**Survey of density and effective electron mass in crystals that contain hydrogen**

The table below lists the density and effective electron mass of 8 crystals that contain hydrogen, all calculated with r2SCAN+rVV10 in VASP.

```
crystal            density (g/cm³)  electron mass (mₑ)
GeH (P-3m1)                  3.595                0.07
MnH2O2 (P-3m1)               3.422                0.40
LaHS (P4/nmm)                5.287                0.43
MgH2O2 (P-3m1)               2.505                0.45
GeH4 (P2_12_12_1)            2.055                0.49
KH (rock salt)               1.505                0.52
H4CN2O (P-42_1m)             1.462                0.75
PdAs6H12O4 (C2/m)            3.280                1.35
```

The density spans from 1.462 g/cm³ for H4CN2O up to 5.287 g/cm³ for LaHS. Sorting the table by density shows that the effective electron mass mostly goes the other way, so a higher density tends to go with a smaller effective electron mass. Not every crystal fits, though. PdAs6H12O4 has a density of 3.280 g/cm³ against 2.055 g/cm³ for GeH4, but its effective electron mass, at 1.35 mₑ, is larger than the 0.49 mₑ of GeH4.